Calculations with VASP 6.6.1 at the PBEsol level have now been completed for 11 crystals that contain magnesium, and the table gives their formation energy and band gap. Calculations of this kind do not show whether all of these crystals can be made, and some exist only on paper.

```json
[
  {"crystal": "LiMg14Zr (Amm2)", "formation energy (eV/atom)": 0.0293, "band gap (eV)": 0.000},
  {"crystal": "MgGe2B2 (Pnnm)", "formation energy (eV/atom)": 0.2989, "band gap (eV)": 0.000},
  {"crystal": "Mg5ZnS6 (Cmmm)", "formation energy (eV/atom)": -1.3272, "band gap (eV)": 1.336},
  {"crystal": "GdMgFe4 (F-43m)", "formation energy (eV/atom)": 0.0282, "band gap (eV)": 0.000},
  {"crystal": "Mg2HfSiO6 (Cc)", "formation energy (eV/atom)": -3.0299, "band gap (eV)": 4.545},
  {"crystal": "LaMgScO4 (Aem2)", "formation energy (eV/atom)": -3.1889, "band gap (eV)": 3.447},
  {"crystal": "Mg4Ag3Au (Im-3m)", "formation energy (eV/atom)": -0.3442, "band gap (eV)": 0.000},
  {"crystal": "SrMgZrHfO6 (Pmm2)", "formation energy (eV/atom)": -3.1829, "band gap (eV)": 2.841},
  {"crystal": "BaSr3Mg2P3Cl3 (Cm)", "formation energy (eV/atom)": -1.3530, "band gap (eV)": 0.476},
  {"crystal": "MgCd3TeSe3 (P3m1)", "formation energy (eV/atom)": -0.6267, "band gap (eV)": 0.600},
  {"crystal": "MgCuPI (Pmm2)", "formation energy (eV/atom)": -0.2799, "band gap (eV)": 0.000}
]
```

With some exceptions, the crystals whose band gap is larger show a lower formation energy. For Mg5ZnS6 and BaSr3Mg2P3Cl3, things go the other way: Mg5ZnS6 leads in band gap with 1.336 eV against 0.476 eV, but its formation energy is higher, at −1.3272 eV/atom compared with −1.3530 eV/atom.